Calculations with PBEsol, carried out in GPAW 26.7.0 with local orbitals, provided the band gaps of the 11 crystals that contain scandium given in the table. The column for the mean atomic mass contains no calculated results, since this quantity is determined by the formula.

| crystal | structure | mean atomic mass (u) | band gap (eV) |
|---|---|---|---|
| Sc2GeTe2Se2 | Imm2 | 82 | 0.253 |
| MgSc2Ga2 | P4/mbm | 51 | 0.000 |
| ScBSF4 | F-43m | 23 | 1.892 |
| YSc3In4N8 | P3m1 | 50 | 1.045 |
| ScNbAl2Sb2 | F222 | 73 | 0.000 |
| ScBiO3 | R3c | 60 | 3.028 |
| ScInN2 | P4/mmm | 47 | 0.586 |
| ScVAl2Sb2 | F222 | 66 | 0.000 |
| ScTaSbP | P-6m2 | 95 | 0.000 |
| ScAlN2 | Pmmn | 25 | 0.779 |
| ScAl2F9 | P4/mmm | 22 | 5.308 |

A mean band gap of 0.000 eV is obtained for the 3 crystals that contain antimony, compared with 1.611 eV for the rest. The mean atomic masses and band gaps in the table are broadly anticorrelated: crystals with a higher mean atomic mass mostly show a smaller band gap. Counter to this tendency, the band gap of ScBiO3 (3.028 eV) is larger than that of ScInN2 (0.586 eV), even though the mean atomic mass of ScBiO3 is higher (60 u vs 47 u). Another deviation is observed for Sc2GeTe2Se2 and MgSc2Ga2. The higher mean atomic mass is obtained for Sc2GeTe2Se2 (82 u, against 51 u for MgSc2Ga2), but the band gap of Sc2GeTe2Se2, 0.253 eV, is larger than the value of 0.000 eV obtained for MgSc2Ga2.